For 8 crystals with the rutile structure, the band gaps were calculated with G0W0@PBE in VASP. The results follow. The geometries come from an earlier relaxation with PBE. The column of mean atomic mass derives from composition alone.

\begin{tabular}{lrr}
\hline
crystal & mean atomic mass (u) & band gap (eV) \\
\hline
BeF2 & 15.67 & 12.808 \\
MgF2 & 20.77 & 11.116 \\
CaF2 & 26.02 & 10.271 \\
MgCl2 & 31.74 & 7.197 \\
ZnF2 & 34.46 & 6.892 \\
ZrO2 & 41.07 & 5.054 \\
CdF2 & 50.14 & 5.501 \\
HfO2 & 70.16 & 5.489 \\
\hline
\end{tabular}

The band gap and the mean atomic mass broadly move in opposite directions across the table. An exception is CdF2. With a larger band gap than ZrO2 (5.501 eV and 5.054 eV), it has the higher mean atomic mass (50.14 u and 41.07 u). The band gap decreases at every step along BeF2 12.808 eV, MgF2 11.116 eV, CaF2 10.271 eV, where a single element is replaced by the one below it in the same group. Of all entries, BeF2 has the largest band gap, at 12.808 eV. ZrO2 has the smallest, at 5.054 eV.